## Sheets that contain tellurium, minimum direct gap and electron affinity from calculation

Table contents: minimum direct gap and electron affinity of 10 sheets that contain tellurium, from PBE calculations performed with GPAW. Structural relaxation was performed with rev-vdW-DF2 before the property calculations.

```
crystal                     form  minimum direct gap (eV)  electron affinity (eV)
WMoTe4              single layer                     1.11                   3.663
WTe2                    4 layers                     1.01                   3.513
Sb4Te3Se3           single layer                     0.99                   4.294
GaTe                    3 layers                     0.97                   4.060
GeSnSb4Te8          single layer                     0.84                   3.909
GeBi2Te4    parallel, Te over Bi                     0.80                   3.913
CdPTe3                  2 layers                     0.63                   4.353
PbSb2Te4    parallel, Te over Sb                     0.50                   4.302
SnSb2Te4    parallel, Te over Sb                     0.43                   4.255
SnBiSbTe4               2 layers                     0.43                   4.344
```

For the subset of 3 crystals that contain tin, the mean minimum direct gap is 0.57 eV. For the remaining crystals it is 0.86 eV. The data show a general trend of electron affinity falling with increasing minimum direct gap. Sb4Te3Se3 deviates from this trend: its minimum direct gap (0.99 eV) exceeds that of GeBi2Te4 (0.80 eV), yet its electron affinity (4.294 eV) is larger than that of GeBi2Te4 (3.913 eV). The tendency is also broken by CdPTe3 relative to SnSb2Te4: minimum direct gap of 0.63 eV against 0.43 eV, but electron affinity of 4.353 eV against 4.255 eV, so the electron affinity of CdPTe3 is larger despite its larger minimum direct gap.